**Table: densities of states near the Fermi level of crystals of space group R-3**

The following table covers 6 crystals of space group R-3. It shows their calculated densities of states near the Fermi level, obtained with PBEsol in GPAW. One column needs no calculation at all. The mean atomic mass comes straight from the chemical formula.

```
crystal,mean atomic mass (u),DOS within 0.2 eV of the Fermi level (states/eV per atom)
Ti3CN,33.9,0.720
ZnBiF6,48.5,0.241
Zr3CN,59.9,0.727
Ge,72.6,0.133
WMo6,108.5,0.614
Hf3CN,112.3,0.648
```

Zr3CN has the highest density of states near the Fermi level in the table, 0.727 states/eV per atom. At the other end, Ge has the lowest density of states near the Fermi level, 0.133 states/eV per atom. We find no clear trend connecting mean atomic mass and density of states near the Fermi level for these crystals. Consider the series Ti3CN 0.720 states/eV per atom, Zr3CN 0.727 states/eV per atom, Hf3CN 0.648 states/eV per atom. Only one element changes, moving down a group, but the density of states near the Fermi level neither rises nor falls all the way.